**Calculated elastic constant C33 and volume per atom of crystals of four elements**

In the following table, 15 crystals of four elements are compared by their elastic constant C33 and volume per atom, each value calculated with vdW-DF-C09 in SIESTA.

| crystal | structure | C33 (GPa) | volume per atom (Å³) |
|---|---|---|---|
| Li2VSbO6 | R-3 | 248.64 | 9.934 |
| Ba2CaWO6 | I4/m | 239.71 | 14.697 |
| Li2SbPO6 | R-3 | 235.71 | 9.065 |
| Ba2CaMoO6 | I4/m | 232.60 | 14.596 |
| Ba2LaSbO6 | R-3 | 176.83 | 16.151 |
| ScAlBi2O6 | R3 | 163.88 | 13.215 |
| CdMoSiO6 | P312 | 157.22 | 11.170 |
| HfCdMoO6 | P312 | 133.20 | 12.561 |
| CdPbSeS | R3m | 121.05 | 24.281 |
| BaCd2TeC | P3m1 | 98.99 | 25.204 |
| Li2ZnSnS4 | I-42m | 59.18 | 21.118 |
| In3AgSb2Te2 | P-4m2 | 57.02 | 34.653 |
| GaSbTe2Se | R3m | 56.36 | 27.554 |
| CsKCdSe2 | P-4m2 | 50.15 | 34.640 |
| NaSr2SiI | P4mm | 34.92 | 40.093 |

Among these crystals, the highest elastic constant C33 belongs to Li2VSbO6 (248.64 GPa) and the lowest elastic constant C33 to NaSr2SiI (34.92 GPa). On the whole, a larger volume per atom goes with a lower elastic constant C33 in this table. Compared with CdMoSiO6, Ba2CaWO6 has the larger volume per atom (14.697 Å³ against 11.170 Å³). Even so, its elastic constant C33 is higher: 239.71 GPa against 157.22 GPa. Averaged over the 8 crystals that contain oxygen, the elastic constant C33 is 198.47 GPa. For the remaining crystals the mean is 68.24 GPa.